**Distance to the site's neighbours and change in volume per atom of point defects in crystals that contain strontium**

Here we have 17 point defects in crystals that contain strontium. For each one, the distance to the site's neighbours and change in volume per atom were calculated with PBEsol in VASP.

| crystal | crystal structure | defect | mean distance to neighbours (Å) | change in volume (%) |
|---|---|---|---|---|
| Sr3V2O7 | I4/mmm | 7.14% N | 1.84 | 0.221 |
| BaSrCr2O6 | Fm-3m | V-doped, cell of 40 atoms | 1.90 | 0.417 |
| BaSrTi2O6 | Pm | 25% V | 1.93 | -1.969 |
| Sr2MgSO6 | Fm-3m | Li-doped, cell of 40 atoms | 2.11 | 0.297 |
| SrIrP | P2_13 | 12.5% As | 2.39 | 1.218 |
| Sr3Hf2TaO9 | P4/mmm | Cl-doped, cell of 30 atoms | 2.44 | 4.067 |
| SrAg2Si2 | I4/mmm | 10% Cu | 2.47 | -1.323 |
| SrCuP | P6_3/mmc | Sn-doped, cell of 24 atoms | 2.54 | 3.738 |
| Sr2ZrTiO6 | I4/m | La-doped, cell of 40 atoms | 2.78 | 0.102 |
| SrS | rock salt | O-doped, cell of 32 atoms | 2.80 | -2.251 |
| Sr2SnS4 | Ama2 | 6.25% Cl | 2.91 | 1.576 |
| SrCuSb | P6_3/mmc | 25% Lu | 3.03 | -5.410 |
| SrMgSe2 | R-3m | 7.14% Br, −1.5% biaxial strain in the (0001) plane | 3.05 | 0.723 |
| SrHfSb2Te2 | Pmm2 | P-doped, −0.75% biaxial strain in the (100) plane, cell of 24 atoms | 3.36 | 0.769 |
| BaSrI2F2 | R-3m | Cs-doped, cell of 24 atoms | 3.51 | -0.366 |
| Sr4LiMg | I422 | Zn-doped, cell of 24 atoms | 3.52 | -1.544 |
| SrLi2 | cubic Laves | La-doped, cell of 48 atoms | 3.72 | -1.801 |

Put the distance to the site's neighbours next to the change in volume per atom. No clear pattern shows up in this set. The distance to the site's neighbours of SrCuSb with 25% Lu is 3.03 Å. That of SrMgSe2 with 7.14% Br is 3.05 Å, nearly the same. But their change in volume per atom values, -5.410 % and 0.723 %, are clearly apart. Look at the 6 crystals that contain oxygen. On average their distance to the site's neighbours is 2.17 Å. For the rest it is 3.03 Å. La-doped SrLi2 has the largest distance to the site's neighbours here, 3.72 Å. Sr3V2O7 with 7.14% N has the smallest, 1.84 Å.